The maximum atomic spin moment and gap between filled and empty levels of point defects in crystals that contain arsenic

The table lists the maximum atomic spin moment and gap between filled and empty levels of 6 point defects in crystals that contain arsenic. All values were calculated with SCAN in VASP. Before these calculations, the structures were relaxed with r2SCAN.

```
crystal  crystal structure                                      defect  max. spin moment of an atom (μB)  gap between filled and empty levels (eV)
B2AsP                P-4m2            H interstitial, cell of 33 atoms                             0.260                                     0.213
MgSiAs2              I-42d         Mg-on-Si antisite, cell of 32 atoms                             0.138                                     0.000
GaAs           zinc blende                  Fe-doped, cell of 32 atoms                             3.554                                     0.303
Ga3AsP2                 Cm  Ga vacancy (site 4 of 6), cell of 35 atoms                             0.178                                     0.000
In3AsP2               Pmm2           As interstitial, cell of 25 atoms                             0.239                                     0.022
LiAsF6                 R-3                  Sn-doped, cell of 32 atoms                             0.129                                     0.000
```

In most cases, a larger gap between filled and empty levels goes with a larger maximum atomic spin moment.